## The basal-plane Drude plasma energy and maximum zone-centre phonon frequency without LO shift of crystals that contain nitrogen

The table below lists the basal-plane Drude plasma energy and maximum zone-centre phonon frequency without LO shift of 9 crystals that contain nitrogen, which we calculate with r2SCAN in the unnamed code. The calculations do not establish that all of these crystals can be made. Several of them exist only in theory.

| crystal | structure | basal-plane Drude plasma energy (eV) | max. phonon at Γ, no LO shift (cm⁻¹) |
|---|---|---|---|
| VWCN | P3m1 | 2.009 | 726.2 |
| HfWCN | P3m1 | 4.384 | 712.9 |
| Ta2VN3 | P-62m | 2.878 | 709.0 |
| Zr2MoC2N | P3m1 | 3.490 | 608.6 |
| Zr2TaC2N | P3m1 | 5.338 | 592.4 |
| TaMoN2 | P-6m2 | 5.223 | 589.9 |
| Zr2HfN3 | P-3m1 | 8.361 | 518.5 |
| WMoN2 | P-6m2 | 7.345 | 507.0 |
| WN | WC type | 8.376 | 477.1 |

- The basal-plane Drude plasma energy ranges from 2.009 eV for VWCN to 8.376 eV for WN.
- On the whole, the maximum zone-centre phonon frequency without LO shift falls as the basal-plane Drude plasma energy rises, with some exceptions.
- Compared with Ta2VN3, HfWCN has a higher basal-plane Drude plasma energy, 4.384 eV against 2.878 eV, but a maximum zone-centre phonon frequency without LO shift that is higher, 712.9 cm⁻¹ against 709.0 cm⁻¹.